Here you'll find 7 films with (10-10) faces. For each, the surface energy and mean nearest-neighbour distance were calculated with PET-OMat-S in UPET.

| crystal | crystal structure | film | surface energy (J/m²) | mean nearest-neighbour distance (Å) |
|---|---|---|---|---|
| ScHfSi(10-10) | P6_3/mmc | 8.1 Å | 1.50 | 2.79 |
| ZrHf2CN2(10-10) | P-3m1 | 8.4 Å | 2.54 | 2.14 |
| MgAl(10-10) | R-3m | 8.8 Å | 0.69 | 2.86 |
| TiMoN2(10-10) | P-3m1 | 9.7 Å | 1.51 | 2.10 |
| LiC6(10-10) | P6/mmm | 14.9 Å | 3.77 | 1.53 |
| V2C(10-10) | CdI2 type | 5.0 Å | 3.10 | 1.97 |
| GaP(10-10) | wurtzite | 16.8 Å | 0.65 | 2.36 |

There is a general tendency here: the mean nearest-neighbour distance is mostly smaller where the surface energy is higher. Not every pair fits. The surface energy of ScHfSi(10-10) is higher than that of GaP(10-10) (1.50 J/m² against 0.65 J/m²), and still the mean nearest-neighbour distance of ScHfSi(10-10) is larger (2.79 Å against 2.36 Å). Although the surface energy of ScHfSi(10-10) (1.50 J/m²) is close to that of TiMoN2(10-10) (1.51 J/m²), the mean nearest-neighbour distance is quite different: 2.79 Å for ScHfSi(10-10) and 2.10 Å for TiMoN2(10-10).